Calculations with VASP 6.6.1 at the rVV10 level furnish the elastic constant C33 and elastic constant C44 of the 10 crystals of three elements collected in the following table.

| crystal | structure | C33 (GPa) | C44 (GPa) |
|---|---|---|---|
| Mg3BN3 | P4/mmm | 267.31 | 28.04 |
| CdSnS2 | P4/mmm | 122.28 | 21.86 |
| CdPbS2 | P4/mmm | 123.66 | 20.77 |
| WTeSe | P6_3mc | 54.61 | 15.32 |
| WMo3S8 | P-6m2 | 59.61 | 14.38 |
| W3MoSe8 | P-6m2 | 57.49 | 13.85 |
| MgGa2Se4 | R-3m | 55.17 | 10.08 |
| MgAsSe3 | R-3 | 33.91 | 8.96 |
| Ga2Te2Se | R-3m | 51.57 | 5.80 |
| NbSbS4 | P-6m2 | 45.34 | 3.18 |

On the whole, crystals with a higher elastic constant C44 also have a higher elastic constant C33, though the tendency is not without exceptions. Compare WTeSe with W3MoSe8. With 15.32 GPa against 13.85 GPa, WTeSe has a higher elastic constant C44, yet its elastic constant C33 of 54.61 GPa is lower than the 57.49 GPa of W3MoSe8. At 28.04 GPa, the elastic constant C44 of Mg3BN3 is the highest in the table, whereas that of NbSbS4, at 3.18 GPa, is the lowest.